## Crystals of three elements: volume per atom and density

Listed below are 13 crystals of three elements together with their volume per atom and density. All values were obtained from PBE calculations performed in VASP.

```
crystal	structure	volume per atom (Å³)	density (g/cm³)
Nb4As3N	C2	16.20	7.822
Al4BiAs3	P-4m2	25.68	4.378
MgSiN2	Ima2	11.98	2.787
BaNaAl8	Cmmm	22.65	2.758
NbInO4	Imm2	20.92	3.594
GeSn6C5	P31m	18.21	6.420
SnPbP2	P2/m	28.46	5.657
Cd3Se2S	Cc	28.52	5.117
Cs3BrO	Pm-3m	40.84	4.022
AgIO4	I-42m	17.13	4.828
Al2CoAg	P4/mmm	14.15	6.478
Ga3In2As5	Imm2	25.99	5.197
Mg2SeS	F-43m	24.92	2.660
```

The density does not follow the volume per atom in any evident way within this set. The density of a crystal is obtained by dividing its mean atomic mass by its volume per atom. If the mass is given in u and the volume in Å³, the quotient is multiplied by 1.6605 to give g/cm³. Values of the volume per atom lie between 11.98 Å³, for MgSiN2, and 40.84 Å³, for Cs3BrO.